**Table of maximum shift of a host atom, outward shift of the neighbours and defect formation energy, point defects in crystals that contain arsenic**

For 12 point defects in crystals that contain arsenic, maximum shift of a host atom, outward shift of the neighbours and defect formation energy were computed. The method was PET-MAD-S 1.6+D3(BJ), and the program was UPET. The table shows the results.

| crystal | crystal structure | defect | max. shift of a host atom (Å) | mean outward shift of neighbours (Å) | defect formation energy (eV) |
|---|---|---|---|---|---|
| As2Se3 | C2/m | Se vacancy (site 2 of 3), cell of 29 atoms | 0.6 | 0.08 | 0.97 |
| Al4GaAs5 | I-4 | Ga-on-Al antisite, cell of 30 atoms | 0.0 | 0.00 | 0.32 |
| AlGaIn2SbAs3 | Pm | Sb-on-Al antisite, cell of 32 atoms | 0.3 | 0.23 | 2.44 |
| Si3As4 | P-43m | As-on-Si antisite, cell of 28 atoms | 0.1 | 0.10 | 0.66 |
| SrAgAs | P6_3/mmc | As-on-Ag antisite, cell of 24 atoms | 0.1 | 0.08 | 0.80 |
| Ga3In2As5 | R3m | In-on-Ga antisite (site 1 of 3), cell of 30 atoms | 0.2 | 0.13 | 0.09 |
| AlGaSbAs | R3m | Al-on-Ga antisite, cell of 28 atoms | 0.0 | 0.00 | −0.24 |
| AlGa3SbAs3 | Pm | Sb-on-Ga antisite (next to 4 As), cell of 32 atoms | 0.2 | 0.20 | 2.28 |
| SrCaAsI | Pmm2 | Ca vacancy, cell of 31 atoms | 2.4 | 2.42 | 2.45 |
| GaIn2As3 | P3m1 | As vacancy (next to 3 Ga and 1 In), cell of 23 atoms | 0.7 | 0.02 | 3.07 |
| Al2Ga4As3P3 | P1 | P-on-Ga antisite (site 2 of 4), cell of 36 atoms | 0.1 | −0.06 | 2.62 |
| AlGa2As2P | P3m1 | Ga-on-As antisite (next to 4 Ga), cell of 24 atoms | 0.0 | −0.01 | 2.20 |

The outward shift of the neighbours is largest for the Ca vacancy in SrCaAsI (2.42 Å) and smallest for the P-on-Ga antisite in Al2Ga4As3P3 (−0.06 Å). Crystals with a larger outward shift of the neighbours mostly have a larger maximum shift of a host atom as well. The In-on-Ga antisite in Ga3In2As5 and the As vacancy in GaIn2As3 break the trend. The outward shift of the neighbours is larger for the In-on-Ga antisite in Ga3In2As5 (0.13 Å) than for the As vacancy in GaIn2As3 (0.02 Å). The maximum shift of a host atom is smaller for the In-on-Ga antisite in Ga3In2As5 (0.2 Å) than for the As vacancy in GaIn2As3 (0.7 Å). 8 crystals contain gallium. Their mean outward shift of the neighbours is 0.06 Å. For the others it is 0.67 Å.

Defect energies are given for neutral defects. Atoms are exchanged with the pure elements.